The table below lists the change in volume per atom and distance to the site's neighbours of 14 point defects in crystals that contain tungsten, as calculated with PBEsol in the unnamed plane-wave code.

| crystal | crystal structure | defect | change in volume (%) | mean distance to neighbours (Å) |
|---|---|---|---|---|
| RuWO5 | Amm2 | 10% N, +0.75% biaxial strain in the (100) plane | -0.575 | 1.84 |
| TiAl6W | P4/mmm | V-doped, cell of 32 atoms | -0.229 | 2.76 |
| Nb2WCN2 | Amm2 | Ta-doped, cell of 30 atoms | -0.010 | 2.22 |
| Al2WMo5 | P-4m2 | Ti-doped, cell of 32 atoms | 0.090 | 2.86 |
| VWO4 | Cmmm | N-doped, cell of 24 atoms | 0.231 | 1.89 |
| ThWB4 | Cmmm | La-doped, cell of 24 atoms | 0.332 | 2.90 |
| TiW7 | Cmmm | 7.14% Ta | 0.613 | 2.75 |
| WSi4C5 | R3m | Ga-doped, cell of 40 atoms | 1.024 | 2.01 |
| CrW4N5 | Amm2 | 10% O | 1.377 | 2.17 |
| V3Al2WC2 | P3m1 | Nb-doped, cell of 32 atoms | 1.471 | 2.12 |
| W2B | I4/mcm | Zr-doped, cell of 24 atoms | 1.474 | 2.80 |
| W3Si4Ge2 | C2/m | 25% Ga | 1.847 | 2.67 |
| TaWMo2N4 | P-6m2 | Sn-doped, cell of 32 atoms | 2.396 | 2.38 |
| MgWO4 | P2/c | P-doped, cell of 24 atoms | 11.032 | 1.74 |

The values of distance to the site's neighbours and change in volume per atom do not appear to be related in any systematic way here. Taking separately the 3 crystals that contain oxygen, one obtains a mean distance to the site's neighbours of 1.82 Å. The other crystals give a mean of 2.51 Å. At the upper end of the range, La-doped ThWB4 reaches a distance to the site's neighbours of 2.90 Å. At the lower end stands P-doped MgWO4, with 1.74 Å.